Summary of band gap, density, mean nearest-neighbour distance and formation energy for crystals of space group Pmn2_1 that contain oxygen

For 11 crystals of space group Pmn2_1 that contain oxygen, the band gap, density, mean nearest-neighbour distance and formation energy were calculated with r2SCAN in VASP. The results are given in the following table.

```
crystal    band gap (eV)  density (g/cm³)  mean nearest-neighbour distance (Å)  formation energy (eV/atom)
NbWO4                0.0             8.25                                 1.99                       -2.39
ZnBi2O6              0.2             8.01                                 2.08                       -0.97
Cu2HgSiO4            0.0             7.26                                 1.80                       -1.34
YTi2AuO6             1.5             6.65                                 1.95                       -2.86
HgSO4                1.9             6.39                                 1.61                       -1.17
YTi2AgO6             1.7             5.74                                 1.99                       -3.02
YTi2CuO6             0.8             5.19                                 1.93                       -3.05
TiNbO4               0.0             5.09                                 1.97                       -3.09
CrHO2                2.0             4.51                                 1.38                       -1.93
LiYTi2O6             3.3             4.43                                 1.93                       -3.39
NbVO5                2.0             4.06                                 1.77                       -2.69
```

- Substituting one element by its heavier group neighbours does not change the band gap monotonically (YTi2CuO6 0.8 eV, YTi2AgO6 1.7 eV, YTi2AuO6 1.5 eV).
- A tendency is apparent: where the band gap is larger, the density is usually lower.
- The tendency is not followed by YTi2AuO6 and TiNbO4. Here YTi2AuO6 has the larger band gap, 1.5 eV compared with 0.0 eV, while its density of 6.65 g/cm³ is higher than the value of 5.09 g/cm³ for TiNbO4.
- A second exception is given by HgSO4 and YTi2CuO6. Of the two, the larger band gap belongs to HgSO4 (1.9 eV, against 0.8 eV for YTi2CuO6), while its density of 6.39 g/cm³ is nonetheless higher than the 5.19 g/cm³ of YTi2CuO6.